# Net spin moment per atom and Debye temperature of crystals of three elements from calculation

The net spin moment per atom and Debye temperature in this table belong to 6 crystals of three elements and result from calculations with PBEsol in the unnamed code.

\begin{tabular}{lrrr}
\hline
crystal & structure & net moment per atom (μB) & elastic Debye temperature (K) \\
\hline
RePbF6 & R-3m & 0.4 & 163.9 \\
IrWO4 & I4\_1md & 0.2 & 406.6 \\
KNiF3 & cubic perovskite & 0.4 & 455.3 \\
VIrO4 & Cmmm & 0.1 & 512.6 \\
NbCrN2 & Imma & 0.6 & 668.2 \\
VSiO4 & I4\_1md & 0.2 & 918.1 \\
\hline
\end{tabular}

The Debye temperature and the net spin moment per atom show no clear relation in this table. The Debye temperature is highest for VSiO4, at 918.1 K, and lowest for RePbF6, at 163.9 K.